## Computed density and birefringence for crystals that contain oxygen

We calculate density and birefringence for 16 crystals that contain oxygen with r2SCAN, running the unnamed code, and list the results below.

```
crystal       structure  density (g/cm³)  birefringence, extraordinary less ordinary index
TiO2             P6_222              2.2                                            0.0319
Be4SO3            P-43m              2.8                                            0.0000
TiO2           I4_1/amd              3.9                                           −0.0897
BaSrCa2Nb2O9      P-3m1              4.5                                           −0.1734
Ca2CdO3           P-3m1              4.9                                           −0.0331
Y2Ti2O7           Fd-3m              5.0                                            0.0000
SrO           rock salt              5.0                                            0.0000
Sr2SiO4          I4/mmm              5.3                                           −0.0141
Mg2TaAlO6         Fm-3m              5.4                                            0.0000
Ba3As2O8           R-3m              5.6                                            0.0168
Ba2ZrO4          I4/mmm              6.0                                            0.0323
La2MgTiO6           R-3              6.1                                           −0.0634
HfTi3O8           P-42m              6.2                                           −0.3105
Zr2HfTiO8         I-42m              6.7                                           −0.1429
Ba2ZrPdO6         Fm-3m              6.9                                            0.0000
Cd2SiO4          I4/mmm              7.2                                           −0.0234
```

Comparing the birefringence with the density across the table reveals no clear pattern. The birefringence is highest for Ba2ZrO4 (0.0323) and lowest for HfTi3O8 (-0.3105).